**Table of minimum direct gap and formation energy for crystals that contain sulfur**

Calculations with r2SCAN in GPAW 26.7.0 gave the minimum direct gap and formation energy of the 12 crystals that contain sulfur listed here. Mean atomic masses were taken from the composition given by each formula and were not part of the calculated results.

```
crystal      structure  minimum direct gap (eV)  mean atomic mass (u)  formation energy (eV/atom)
Mg2SeS          P4/mmm                    2.965                  39.9                     −1.5615
Mg6TeSe3S2          Pm                    2.402                  47.9                     −1.4435
Li2ScSbS4         C2/m                    1.599                  38.6                     −1.3967
MgCdS2          P4/mmm                    2.037                  50.2                     −1.1936
MgCd4S5            I-4                    1.964                  63.4                     −0.9892
AlCuSeS            P-4                    1.925                  50.4                     −0.8649
AlGaCdTe2S2         C2                    1.677                  75.5                     −0.7460
CdS          NiAs type                    1.236                  72.2                     −0.6901
ZnHgS2             R3m                    0.825                  82.5                     −0.5913
Ag2GePbS4         Ama2                    1.771                  78.0                     −0.4223
RbAu3S2           C2/m                    1.746                 123.4                     −0.3848
Ge2Bi2Te3S2         Cm                    0.807                 112.2                     −0.1243
```

The table showed a tendency for crystals of larger minimum direct gap to have a lower formation energy. Compared with Li2ScSbS4, AlCuSeS had a larger minimum direct gap, 1.925 eV against 1.599 eV, but a higher formation energy, −0.8649 eV/atom against −1.3967 eV/atom, contrary to the tendency. Averaged over the 3 crystals that contain selenium, the minimum direct gap was 2.431 eV, and over the rest 1.518 eV. The largest minimum direct gap was calculated for Mg2SeS, at 2.965 eV, and the smallest minimum direct gap for Ge2Bi2Te3S2, at 0.807 eV.